The table below lists band gap, surface energy, mean nearest-neighbour distance and electron affinity for 9 films that contain oxygen. All values were calculated at the r2SCAN level with the unnamed plane-wave code.

| crystal | crystal structure | film | band gap (eV) | surface energy (J/m²) | mean nearest-neighbour distance (Å) | electron affinity (eV) |
|---|---|---|---|---|---|---|
| NaCoO2(11-20) | R-3m | 5.8 Å | 0.5 | 2.0 | 1.958 | 3.11 |
| ZrGeO4(010) | Cmmm | 10.1 Å | 1.2 | 1.4 | 1.938 | 5.92 |
| HfGeO4(100) | Cmmm | 6.6 Å | 2.3 | 0.9 | 1.877 | 6.07 |
| TeO2(100) | P2_12_12_1 | 8.6 Å | 3.0 | 0.5 | 1.870 | 3.89 |
| TiZnO3(010) | Pna2_1 | 10.2 Å | 3.0 | 1.3 | 1.883 | 3.93 |
| MgGeO3(10-11) | R-3 | 16.4 Å | 3.2 | 1.8 | 1.869 | 2.94 |
| LiTaO3(11-20) | R3c | 7.7 Å | 3.6 | 1.5 | 1.897 | 3.72 |
| ThSO(100) | P4/nmm | 3.9 Å | 3.7 | 0.7 | 2.468 | 3.06 |
| NaAlO2(11-20) | R-3m | 8.6 Å | 3.8 | 1.6 | 1.957 | 1.45 |

The largest band gap in the table belongs to NaAlO2(11-20) (3.8 eV), the smallest to NaCoO2(11-20) (0.5 eV). Crystals with a larger band gap tend to have a smaller electron affinity, though not in every case. TiZnO3(010) and NaCoO2(11-20) do not follow this tendency. TiZnO3(010) has the larger band gap (3.0 eV against 0.5 eV), but its electron affinity (3.93 eV) is larger than that of NaCoO2(11-20) (3.11 eV).